## Calculated minimum direct gap and mean nearest-neighbour distance of films that contain copper

Below are the minimum direct gap and mean nearest-neighbour distance of 13 films that contain copper. These were computed, not measured. We used PBEsol as run in GPAW.

```
crystal           crystal structure                    film  minimum direct gap (eV)  mean nearest-neighbour distance (Å)
Cu2GeTe3(100)                  Imm2                   4.3 Å                    0.452                               2.4952
TiCu4S4(001)                  I-42m                  15.7 Å                    1.429                               2.2832
Ga2Cu2Te3Se(110)                  –  8 Å, Se at the surface                    1.021                               2.4607
GaCuTe2(110)                      –  8 Å, Te at the surface                    1.096                               2.5312
CuAgBr2(11-20)                  R3m                   4.1 Å                    1.371                               2.4058
CuAgSnSe3(010)                   Cm                   6.2 Å                    0.204                               2.4312
CsCuO(100)                     Cmcm                   8.9 Å                    0.759                               2.2194
NaCuSe(100)                  P4/nmm                   8.1 Å                    0.251                               2.5341
Cu2O(111)                     Pn-3m                   9.8 Å                    0.560                               1.8398
CuBr(110)               zinc blende                   7.9 Å                    1.138                               2.3875
TlCuSe2(110)                  I-42d                   6.2 Å                    0.263                               2.4030
InCuTe2(110)                  I-42d                   4.4 Å                    1.033                               2.5679
ScCuSe2(110)                  I-42d                   8.0 Å                    0.967                               2.3985
```

Knowing the minimum direct gap did not help to predict the mean nearest-neighbour distance here. The two were not clearly related. Of all the crystals, TiCu4S4(001) reached the largest minimum direct gap: 1.429 eV. CuAgSnSe3(010) had the smallest minimum direct gap: 0.204 eV.